Calculated lattice parameter c and elastic constant C11 for crystals of the NiAs type

Calculations with PBEsol in VASP gave the lattice parameter c and elastic constant C11 of 21 crystals of the NiAs type shown in the table.

| crystal | c (Å) | C11 (GPa) |
|---|---|---|
| BaO | 6.5380 | 115.44 |
| AlI | 8.5835 | 13.23 |
| NiSe | 5.1042 | 189.86 |
| CoTe | 5.2014 | 219.81 |
| AuHg | 5.4229 | 84.33 |
| CdSe | 6.5797 | 91.45 |
| NbAs | 7.0050 | 223.50 |
| TiS | 6.4117 | 225.07 |
| CoRh | 8.3133 | 427.80 |
| CoAs | 4.9514 | 268.55 |
| PdTe | 5.6201 | 152.46 |
| CdO | 5.7376 | 190.43 |
| TiN | 5.1511 | 571.66 |
| RhTe | 5.5925 | 195.88 |
| CdTe | 7.0393 | 68.91 |
| CoAg | 8.9181 | 270.26 |
| AgPt | 9.4041 | 344.64 |
| AlRh | 7.8441 | 278.75 |
| CdS | 6.3740 | 110.50 |
| LaP | 7.3335 | 114.06 |
| NiSb | 5.0770 | 196.93 |

Across the listed crystals, elastic constant C11 and lattice parameter c vary without a clear connection. Elastic constant C11: maximum 571.66 GPa for TiN, minimum 13.23 GPa for AlI. For the 4 entries that contain cadmium, the mean elastic constant C11 is 115.32 GPa. It is 228.95 GPa for all other entries.